We ran PET-OMat-S calculations in UPET 0.3.1 for 14 indium-doped crystals that contain sulfur, and the table gives their substitution energy and distance to the site's neighbours.

| crystal | crystal structure | defect | substitution energy (eV) | mean distance to neighbours (Å) |
|---|---|---|---|---|
| CdS | wurtzite | In-doped, cell of 36 atoms | 0.421 | 2.5246 |
| SiS2 | – | In-doped, sheet, cell of 24 atoms | 1.325 | 2.4889 |
| GeCS4 | I-4 | In-doped, cell of 30 atoms | 0.003 | 2.5050 |
| PtS | P4_2/mmc | In-doped, cell of 32 atoms | -0.144 | 2.5814 |
| ZnCd2SeS2 | P3m1 | In-doped, cell of 24 atoms | 0.653 | 2.6548 |
| MgZn2CdS4 | R3m | In-doped, cell of 32 atoms | 0.984 | 2.5407 |
| CaSO4 | Cmcm | In-doped, cell of 48 atoms | 5.972 | 2.5177 |
| Zn2HgS3 | P6_3mc | In-doped, cell of 36 atoms | -0.659 | 2.4965 |
| Zn2SeS | P3m1 | In-doped, cell of 36 atoms | 1.132 | 2.5801 |
| Cd5Te4S | R3m | In-doped, cell of 30 atoms | 0.469 | 2.8598 |
| MoS2 | – | In-doped, sheet, cell of 36 atoms | 4.408 | 2.5896 |
| Cu2SiS3 | Cc | In-doped, cell of 36 atoms | 0.093 | 2.4799 |
| Ga2NiS4 | – | In-doped, sheet, cell of 28 atoms | 0.503 | 2.4741 |
| WS2 | – | In-doped, sheet, cell of 36 atoms | 4.157 | 2.5848 |

We see no clear relation between the distance to the site's neighbours and the substitution energy here. In-doped GeCS4 and In-doped CaSO4 have nearly the same distance to the site's neighbours (2.5050 Å and 2.5177 Å) but clearly different substitution energies: 0.003 eV and 5.972 eV.

All defects here are neutral. Their energies are given for atoms exchanged with the pure elements.